### The elastic constant C12 and mean nearest-neighbour distance of crystals with the half-Heusler structure

Here are 7 crystals with the half-Heusler structure, each with its elastic constant C12 and mean nearest-neighbour distance as calculated using PBE+D3(BJ) in CP2K.

```
crystal  C12 (GPa)  mean nearest-neighbour distance (Å)
LiZnAs          36                               2.5430
LiAgS           48                               2.5507
LiAgSe          45                               2.6581
MgCuSn          43                               2.6870
LiMgSn          26                               2.7603
MgAuSn          57                               2.7973
LiAgTe          39                               2.8180
```

LiAgTe has the largest mean nearest-neighbour distance in the table, 2.8180 Å, and LiZnAs the smallest mean nearest-neighbour distance, 2.5430 Å. Plotting the mean nearest-neighbour distance against the elastic constant C12 for these crystals would give a scatter with no clear trend. The series LiAgS 2.5507 Å, LiAgSe 2.6581 Å, LiAgTe 2.8180 Å shows the mean nearest-neighbour distance increasing steadily as one element is swapped for the next one down its group.